Below you'll find ionisation energy and band gap for 7 films that contain gallium. These are calculated values. I used SIESTA with WC. The structures were relaxed first, with PBEsol. These calculations used them as they were.

| crystal | crystal structure | film | ionisation energy (eV) | band gap (eV) |
|---|---|---|---|---|
| AlGaSbAs(11-20) | P3m1 | 4.2 Å | 5.28 | 1.6 |
| GaIn2SbAs2(11-20) | P3m1 | 4.3 Å | 5.04 | 1.5 |
| GaAs(11-20) | wurtzite | 8.0 Å | 5.17 | 1.5 |
| Ga4Se5S(010) | – | 12 Å, S at the surface | 5.28 | 1.3 |
| Ga2InN3(100) | Cmc2_1 | 14.9 Å | 6.04 | 1.3 |
| GaInN2(11-20) | P3m1 | 5.0 Å | 5.22 | 0.7 |
| VGaC2(11-20) | P6_3mc | 8.2 Å | 4.30 | 0.4 |

In this set, band gap and ionisation energy look unrelated. Of these crystals, 3 contain indium. Their mean ionisation energy is 5.43 eV, against 5.01 eV for the rest.